# Calculated band gap, effective electron mass and mean nearest-neighbour distance of crystals that contain molybdenum

In the table, 15 crystals that contain molybdenum are listed together with their band gap, effective electron mass and mean nearest-neighbour distance, obtained from r2SCAN+rVV10 calculations performed in the unnamed code.

| crystal | band gap (eV) | electron mass (mₑ) | mean nearest-neighbour distance (Å) |
|---|---|---|---|
| WMoTe4 (P-6m2) | 0.92 | 0.477 | 2.72 |
| WMo3Te8 (P-6m2) | 0.88 | 0.507 | 2.72 |
| ZnMoN2 (P6_3/mmc) | 0.50 | 0.529 | 2.13 |
| WMo3Se8 (P-6m2) | 0.98 | 0.592 | 2.53 |
| Mo4TeS7 (Cm) | 0.71 | 0.616 | 2.43 |
| W2MoS6 (P3m1) | 0.93 | 0.655 | 2.41 |
| Mo4Te3S5 (Cm) | 0.69 | 0.717 | 2.48 |
| WMoO6 (Pmn2_1) | 1.72 | 0.843 | 1.77 |
| MgMoPb2O6 (I4/m) | 1.69 | 1.015 | 2.07 |
| MoO3 (P2_1/m) | 2.33 | 1.067 | 1.76 |
| SrMgMoPbO6 (I-4) | 2.37 | 1.191 | 2.07 |
| V2MoO8 (Cm) | 1.31 | 1.326 | 1.72 |
| Rb3Mo2Cl9 (P6_3/mmc) | 1.42 | 2.644 | 2.63 |
| ZnMoO4 (C2/c) | 2.96 | 3.970 | 1.83 |
| CrMoO6 (Pm) | 2.25 | 5.157 | 1.66 |

In general, the effective electron mass is larger where the band gap is larger. This does not hold for WMoTe4 compared with Mo4Te3S5. With a larger band gap, 0.92 eV versus 0.69 eV, WMoTe4 nonetheless has a smaller effective electron mass, 0.477 mₑ versus 0.717 mₑ. Similarly, the results for WMoO6 and V2MoO8 do not fit the tendency. With 1.72 eV and 1.31 eV, respectively, the band gap is larger for WMoO6, but the effective electron mass of WMoO6, 0.843 mₑ, is smaller than that of V2MoO8, 1.326 mₑ.